Crystals that contain phosphorus: density, minimum direct gap, mean nearest-neighbour distance and minimum optical phonon frequency

11 crystals that contain phosphorus, each with its density, minimum direct gap, mean nearest-neighbour distance and minimum optical phonon frequency. The numbers come from my PBE calculations in CP2K 2026.2.

```
crystal     structure  density (g/cm³)  minimum direct gap (eV)  mean nearest-neighbour distance (Å)  min. optical phonon at Γ (cm⁻¹)
Al3GaSb2P2      P-4m2             3.76                    0.798                                 2.52                             -152
Al4As3P         I-42m             3.29                    1.636                                 2.43                              107
PdP2             C2/c             5.42                    0.646                                 2.27                              117
SrLiIn3P4       P-43m             3.85                    0.295                                 2.60                               61
BaCa2AsP         P4mm             2.93                    1.843                                 2.87                               34
Al2AsP         Pmn2_1             2.99                    1.520                                 2.41                               92
ScPS4             I-4             2.26                    1.582                                 2.14                               70
La2ZnP2Te       P-6m2             4.34                    1.581                                 2.65                               35
Al4Sb2AsP        Pmm2             3.64                    0.676                                 2.51                               64
GaInP2          P-4m2             4.31                    0.683                                 2.46                              -85
LiPSe2             Cm             3.90                    0.297                                 2.37                               63
```

The minimum optical phonon frequency is highest for PdP2, with 117 cm⁻¹, and lowest for Al3GaSb2P2, with -152 cm⁻¹. Crystals with a larger mean nearest-neighbour distance mostly have a lower minimum optical phonon frequency. SrLiIn3P4 and GaInP2 go against this. SrLiIn3P4 has the larger mean nearest-neighbour distance (2.60 Å against 2.46 Å), yet its minimum optical phonon frequency is higher: 61 cm⁻¹ against -85 cm⁻¹. I also find Al4As3P and ScPS4 out of line. With 2.43 Å for Al4As3P and 2.14 Å for ScPS4, Al4As3P has the larger mean nearest-neighbour distance. Its minimum optical phonon frequency, 107 cm⁻¹, is still higher than that of ScPS4, 70 cm⁻¹. In this table I list a negative frequency where the mode is imaginary. An imaginary mode means the structure is not stable in this form.